Crystals of three elements compared by c-axis phonon-limited resistivity at 300 K, elastic constant C12 and maximum zone-centre phonon frequency without LO shift

We calculated the c-axis phonon-limited resistivity at 300 K, elastic constant C12 and maximum zone-centre phonon frequency without LO shift of 16 crystals of three elements with PBEsol, running the calculations in the unnamed code. The table gathers the results.

```
crystal,c-axis phonon-limited resistivity at 300 K (μΩ cm),C12 (GPa),"max. phonon at Γ, no LO shift (cm⁻¹)"
Y3Mg2In (P-3m1),59.14,31,231
SrGa2Pt3 (P6/mmm),4.24,75,243
Hf2Al3Rh (R-3m),24.01,82,478
Ta2Al3Pt (R-3m),16.06,97,549
In2Ni3Cu (P-6m2),7.37,98,277
ScIrSi3 (I4mm),43.24,102,460
In2Ni2Au (P3m1),19.50,113,236
Ti3MoC4 (I4/mmm),39.30,127,660
TiTa3N2 (P3m1),14.79,143,601
TiAlC2 (R-3m),22.64,144,686
Ta3VC2 (P3m1),24.59,154,679
TiTaN (P3m1),15.70,155,579
NbMoSi (P-62m),41.03,164,466
TiNbCo6 (P-6m2),16.89,181,308
W2SiC (P-6m2),11.66,189,622
WMoN2 (P3m1),43.55,207,739
```

If you look for a link between c-axis phonon-limited resistivity at 300 K and maximum zone-centre phonon frequency without LO shift here, you will not find a clear one.